Here we look at 9 crystals that contain magnesium. For each one, the effective electron mass and band gap were computed with PBE, using VASP, and the results are collected in the table. The geometry of each crystal comes from an earlier relaxation with PBEsol, a separate method.

| crystal | electron mass (mₑ) | band gap (eV) |
|---|---|---|
| MgZnHg2Te4 (I-4) | 0.05 | 0.5 |
| Mg2HgS3 (P3m1) | 0.16 | 0.7 |
| MgAg6Cl8 (Fm-3m) | 0.29 | 1.2 |
| MgZn4S5 (I-4) | 0.20 | 2.5 |
| MgGeO3 (C2/m) | 0.34 | 2.8 |
| Mg2TiSnO6 (R3) | 0.84 | 3.2 |
| MgCdF4 (P4/mmm) | 0.45 | 3.9 |
| MgZrO3 (Pnma) | 1.07 | 4.1 |
| Mg2SiO4 (spinel) | 0.39 | 4.9 |

Start by finding the ends of the range. MgZrO3 has the largest effective electron mass in the table, 1.07 mₑ, and MgZnHg2Te4 has the smallest effective electron mass, 0.05 mₑ. A crystal with a larger band gap will, more often than not, also have a larger effective electron mass. Not every pair follows this rule. Mg2SiO4 has a larger band gap than Mg2TiSnO6 (4.9 eV against 3.2 eV), yet its effective electron mass is smaller: 0.39 mₑ against 0.84 mₑ. The 4 crystals that contain oxygen have a mean effective electron mass of 0.66 mₑ. For the others the mean is 0.23 mₑ. As a rule, band gaps from PBE come out smaller than the measured ones.